# Calculated maximum zone-centre phonon frequency without LO shift, lattice parameter c and lattice parameter b of crystals of space group P2_1/c

The table lists the maximum zone-centre phonon frequency without LO shift, lattice parameter c and lattice parameter b of 7 crystals of space group P2_1/c, calculated with LDA in VASP.

```
crystal  max. phonon at Γ, no LO shift (cm⁻¹)   c (Å)   b (Å)
VRuO4                                   646.1  4.7418  4.7332
TaNO                                    843.5  5.1505  5.0034
HfO2                                    783.5  5.1984  5.1282
ZrO2                                    750.7  5.2416  5.1905
TaSN                                    751.4  5.4445  5.5716
TaSeN                                   735.6  5.6105  5.7235
ZnSnN2                                  685.3  5.8209  6.6429
```

The lattice parameter c does not follow the maximum zone-centre phonon frequency without LO shift in any clear way here. Averaged over the 3 crystals that contain tantalum, the maximum zone-centre phonon frequency without LO shift is 776.8 cm⁻¹, against 716.4 cm⁻¹ for the others.